# Table of band gaps for crystals of space group R-3 that contain oxygen

This table gathers calculated band gaps for 13 crystals of space group R-3 that contain oxygen. The calculations were done in FLEUR MaX-R8.1 with WC. All structures used here had first been relaxed with PBEsol. The column with the mean atomic mass needs no calculation, since the formula fixes it.

```
crystal    band gap (eV)  mean atomic mass (u)
AgSbO3               0.0                    56
AlRuBi2O6            0.0                    64
TiFeO3               0.0                    30
AgBiO3               0.0                    73
TiRuBi2O6            0.3                    66
ScInO3               3.0                    42
CdTiO3               3.0                    42
Li8TiO6              3.4                    13
Li8SnO6              4.0                    18
Y2ScAlO6             4.4                    35
Li8ZrO6              5.0                    16
Li8HfO6              5.4                    22
MgSiO3               6.0                    20
```

As a rule of thumb for this table, the mean atomic mass is lower in crystals whose band gap is larger. Li8HfO6 and Li8TiO6 go against this. Although Li8HfO6 has the larger band gap of the two, 5.4 eV against 3.4 eV, its mean atomic mass is higher, 22 u against 13 u. The series Li8TiO6 3.4 eV, Li8ZrO6 5.0 eV, Li8HfO6 5.4 eV swaps one element for the next one down its group, and each step raises the band gap.